**Exercise: distance to the site's neighbours and substitution energy for point defects in crystals that contain tin**

The table lists the distance to the site's neighbours and substitution energy of 12 point defects in crystals that contain tin. All values were calculated with PET-MAD-S 1.6 in UPET.

```json
[
  {"crystal": "SnPbSeS", "crystal structure": "R3m", "defect": "Bi-doped, cell of 28 atoms", "mean distance to neighbours (Å)": 2.9178, "substitution energy (eV)": 0.43},
  {"crystal": "TiSn3Se2S6", "crystal structure": "Cm", "defect": "Br-doped, cell of 24 atoms", "mean distance to neighbours (Å)": 2.8425, "substitution energy (eV)": -0.92},
  {"crystal": "AuSn", "crystal structure": "Cmcm", "defect": "Al-doped, −1.5% biaxial strain in the (11-20) plane, cell of 32 atoms", "mean distance to neighbours (Å)": 2.6877, "substitution energy (eV)": -0.31},
  {"crystal": "SiGeSn2", "crystal structure": "P3m1", "defect": "P-doped, cell of 32 atoms", "mean distance to neighbours (Å)": 2.6046, "substitution energy (eV)": -0.12},
  {"crystal": "Si7Ge4Sn", "crystal structure": "Cm", "defect": "As-doped, cell of 24 atoms", "mean distance to neighbours (Å)": 2.5111, "substitution energy (eV)": -0.07},
  {"crystal": "Ga4SnSb2Te", "crystal structure": "I-42m", "defect": "As-doped, cell of 32 atoms", "mean distance to neighbours (Å)": 2.5091, "substitution energy (eV)": 0.09},
  {"crystal": "SiSn", "crystal structure": "zinc blende", "defect": "As-doped, cell of 32 atoms", "mean distance to neighbours (Å)": 2.4840, "substitution energy (eV)": 0.21},
  {"crystal": "Si4Ge5Sn", "crystal structure": "I-4m2", "defect": "Ga-doped, cell of 30 atoms", "mean distance to neighbours (Å)": 2.4474, "substitution energy (eV)": -0.29},
  {"crystal": "Ni3Sn2S2", "crystal structure": "R-3m", "defect": "Cl-doped, cell of 28 atoms", "mean distance to neighbours (Å)": 2.2391, "substitution energy (eV)": 0.72},
  {"crystal": "Si3Ge2SnC2", "crystal structure": "P3m1", "defect": "Sb-doped, cell of 32 atoms", "mean distance to neighbours (Å)": 2.2029, "substitution energy (eV)": 1.15},
  {"crystal": "InSnBrO3", "crystal structure": "Pmmm", "defect": "Ga-doped, cell of 24 atoms", "mean distance to neighbours (Å)": 2.0971, "substitution energy (eV)": 1.90},
  {"crystal": "InSnO4", "crystal structure": "I-4m2", "defect": "Ga-doped, cell of 30 atoms", "mean distance to neighbours (Å)": 1.9722, "substitution energy (eV)": 2.03}
]
```

Of all the crystals, Ga-doped InSnO4 has the highest substitution energy. It is 2.03 eV. At the other end stands Br-doped TiSn3Se2S6, with −0.92 eV. As a rule, the distance to the site's neighbours is smaller in the crystals whose substitution energy is higher. The rule is not strict. Compare Bi-doped SnPbSeS and Ga-doped Si4Ge5Sn. The substitution energy is higher for Bi-doped SnPbSeS, 0.43 eV against −0.29 eV. Still, the distance to the site's neighbours of Bi-doped SnPbSeS is larger, 2.9178 Å against 2.4474 Å.

The energies below are for neutral defects, with atoms exchanged with the pure elements.